### Calculated lattice parameter a and maximum zone-centre phonon frequency without LO shift for crystals of space group F-43m that contain iodine

This table contains calculated values of the lattice parameter a and maximum zone-centre phonon frequency without LO shift for 9 crystals of space group F-43m that contain iodine. The calculations were made with PBEsol in VASP 6.6.1.

| crystal | a (Å) | max. phonon at Γ, no LO shift (cm⁻¹) |
|---|---|---|
| Li6PIO5 | 8.391 | 991 |
| CsRbSnI6 | 11.511 | 158 |
| RbNaPtI6 | 11.033 | 187 |
| RbTlPtI6 | 10.990 | 187 |
| CsRbZrI6 | 11.489 | 180 |
| CsRbGeI6 | 11.245 | 160 |
| CsRbPtI6 | 11.214 | 183 |
| RbKPtI6 | 11.102 | 185 |
| CsRbHfI6 | 11.473 | 152 |

Among the crystals listed, the lattice parameter a is largest for CsRbSnI6 at 11.511 Å and smallest for Li6PIO5 at 8.391 Å. The lattice parameter a mostly decreases as the maximum zone-centre phonon frequency without LO shift increases. An exception is CsRbSnI6: its maximum zone-centre phonon frequency without LO shift is higher than that of CsRbHfI6 (158 cm⁻¹ against 152 cm⁻¹), yet its lattice parameter a is larger (11.511 Å against 11.473 Å). For the 5 crystals that contain caesium, the lattice parameter a averages 11.386 Å. The remaining crystals average 10.379 Å.